Summary: gap between filled and empty levels and change in volume per atom of point defects in crystals that contain oxygen

Using the unnamed code with r2SCAN, I calculated the gap between filled and empty levels and change in volume per atom of 11 point defects in crystals that contain oxygen, and these are the values.

| crystal | crystal structure | defect | gap between filled and empty levels (eV) | change in volume (%) |
|---|---|---|---|---|
| CaSnO3 | R-3 | Se-doped, cell of 40 atoms | 2.90 | 3.52 |
| Na2CO3 | C2/m | 25% B | 0.16 | 1.14 |
| Sr3SiO | Imma | Sn-doped, cell of 40 atoms | 0.38 | 0.85 |
| K2CO3 | C2/c | 12.5% B | 0.35 | 0.61 |
| MgCdSn2O6 | R3 | In-doped, cell of 40 atoms | 0.00 | 0.50 |
| MgZnO2 | P3m1 | 5.56% N | 0.76 | 0.34 |
| PbSb2O6 | P-31m | W-doped, cell of 54 atoms | 0.48 | −0.17 |
| Bi2O3 | P31c | As-doped, cell of 40 atoms | 2.05 | −0.54 |
| ZrTi2Pb3O9 | Cmm2 | Al-doped, cell of 30 atoms | 0.00 | −1.17 |
| Ba2SnO4 | I4/mmm | V-doped, cell of 35 atoms | 1.14 | −1.57 |
| InGaZnO4 | R3m | Mg-doped, cell of 28 atoms | 0.00 | −1.73 |

There is no clear pattern connecting the change in volume per atom with the gap between filled and empty levels in these data.